**Table of maximum atomic spin moment and gap between filled and empty levels for point defects in crystals that contain germanium**

The table below gives calculated maximum atomic spin moment and gap between filled and empty levels for 8 point defects in crystals that contain germanium, obtained with PBE+D3 as implemented in CP2K. The crystal structures had been relaxed beforehand with PBE, not with the method used for these calculations.

```
crystal    crystal structure                                               defect  max. spin moment of an atom (μB)  gap between filled and empty levels (eV)
SiGe2PbO8                 C2                                              12.5% N                               1.0                                      1.42
Si3GeO8                   C2           Si vacancy (site 2 of 2), cell of 23 atoms                               1.0                                      0.93
Si5GeN8                  I-4  N vacancy (next to 1 Ge and 2 Si), cell of 27 atoms                               0.4                                      0.34
Si3Ge3N8                  Pm                                              12.5% C                               0.8                                      0.27
Si2GeN4                   Cc           Si vacancy (site 1 of 2), cell of 27 atoms                               0.8                                      0.06
GeSnO4                  Pnc2                         Sn vacancy, cell of 23 atoms                               0.6                                      0.00
Zn2GeSnO6                 R3                  Zn-on-Ge antisite, cell of 40 atoms                               0.2                                      0.00
Ge2SiN4                I-42d                            O-doped, cell of 28 atoms                               0.6                                      0.00
```

On the whole, maximum atomic spin moment and gap between filled and empty levels rise together: where the maximum atomic spin moment is larger, the gap between filled and empty levels tends to be larger as well. The trend does not hold for the Si vacancy in Si2GeN4 and the N vacancy in Si5GeN8. Although the Si vacancy in Si2GeN4 has the larger maximum atomic spin moment of the two (0.8 μB versus 0.4 μB), its gap between filled and empty levels of 0.06 eV is smaller than that of the N vacancy in Si5GeN8 (0.34 eV).